## Defect formation energy and maximum gap near the Fermi level of point defects in crystals that contain selenium

Below are defect formation energy and maximum gap near the Fermi level of 10 point defects in crystals that contain selenium. All values were calculated with PBEsol using CP2K.

| crystal | crystal structure | defect | defect formation energy (eV) | max. gap near the Fermi level (eV) |
|---|---|---|---|---|
| MgZnSe2 | R3m | Se vacancy (next to 3 Mg and 1 Zn), cell of 27 atoms | 3.1 | 1.678 |
| RbLiSe | P4/nmm | Li-on-Se antisite, cell of 24 atoms | 5.5 | 0.877 |
| Sc4Te3Se3 | C2 | Te vacancy (site 1 of 2), cell of 29 atoms | 2.0 | 0.601 |
| Cd2TeSe | C222 | Cd vacancy, −3.6% biaxial strain in the (110) plane, cell of 31 atoms | 2.2 | 0.443 |
| Ta4SeS3N4 | I4mm | S vacancy (next to 4 N, 2 S, 2 Se and 5 Ta), cell of 23 atoms | 1.5 | 0.437 |
| GaInTeSe | – | Ga vacancy, sheet, cell of 35 atoms | 1.0 | 0.372 |
| Zn3TeSeS | P3m1 | Te-on-Se antisite, cell of 24 atoms | 0.7 | 0.339 |
| Se | P3_121 | O interstitial, cell of 28 atoms | 0.1 | 0.314 |
| Ge3TeSeS | P3m1 | Se vacancy, cell of 23 atoms | 2.2 | 0.270 |
| SnPb4Se5 | R-3m | Sn-on-Pb antisite (site 1 of 2), cell of 30 atoms | 0.2 | 0.223 |

Crystals with a larger maximum gap near the Fermi level mostly have a higher defect formation energy as well. The Ga vacancy in GaInTeSe and the Se vacancy in Ge3TeSeS go against this: the Ga vacancy in GaInTeSe has the larger maximum gap near the Fermi level (0.372 eV against 0.270 eV), yet its defect formation energy is lower, 1.0 eV against 2.2 eV. The defect formation energy ranges from 0.1 eV for the O interstitial in Se to 5.5 eV for the Li-on-Se antisite in RbLiSe. Defect energies are for neutral defects, with atoms exchanged with the pure elements.